### Lattice parameter c and volume per atom of crystals with the rutile structure

Listed are 11 crystals with the rutile structure with their lattice parameter c and volume per atom, as calculated with SevenNet-l3i5 in SevenNet. The mean atomic mass is derived from the formula rather than computed.

```
crystal  c (Å)  volume per atom (Å³)  mean atomic mass (u)
TeO2      3.42                 14.79                  53.2
PbO2      3.48                 14.66                  79.7
CaF2      3.59                 16.39                  26.0
OsO2      3.22                 10.97                  74.1
MgF2      3.09                 11.30                  20.8
VF2       3.31                 13.24                  29.6
NiF2      3.12                 11.49                  32.2
RuO2      3.14                 10.80                  44.4
SbO2      3.38                 13.92                  51.3
ZrO2      3.29                 13.33                  41.1
CaBr2     4.41                 34.56                  66.6
```

Crystals with a larger lattice parameter c mostly have a larger volume per atom. An exception: the lattice parameter c of OsO2 is larger than that of NiF2 (3.22 Å against 3.12 Å), whereas its volume per atom is smaller (10.97 Å³ against 11.49 Å³). A further deviation concerns RuO2 and MgF2. Although RuO2 has the larger lattice parameter c (3.14 Å, compared with 3.09 Å for MgF2), its volume per atom is smaller, at 10.80 Å³ compared with 11.30 Å³ for MgF2. The largest volume per atom is found for CaBr2 and the smallest volume per atom for RuO2, at 34.56 Å³ and 10.80 Å³.